# Crystals that contain sodium: linear thermal expansion coefficient at 300 K and band gap

Calculations with PBE in VASP 6.6.1 gave the linear thermal expansion coefficient at 300 K and band gap of 8 crystals that contain sodium. The table below shows the results.

```
crystal              linear thermal expansion at 300 K (×10⁻⁶/K)  band gap (eV)
KNa3Cl4 (Pm-3m)                                               48            4.7
NaI (rock salt)                                               47            3.6
NaLi3 (Fm-3m)                                                 45            0.0
NaBr (rock salt)                                              45            4.1
KNa3F4 (Pm-3m)                                                44            5.5
NaF (rock salt)                                               33            6.1
Na2O (antifluorite)                                           28            1.9
Na2S (antifluorite)                                           26            2.5
```

In this table, the linear thermal expansion coefficient at 300 K and the band gap show no clear relation. Of the crystals in the table, KNa3Cl4 has the largest linear thermal expansion coefficient at 300 K, at 48 ×10⁻⁶/K. Na2S has the smallest, at 26 ×10⁻⁶/K.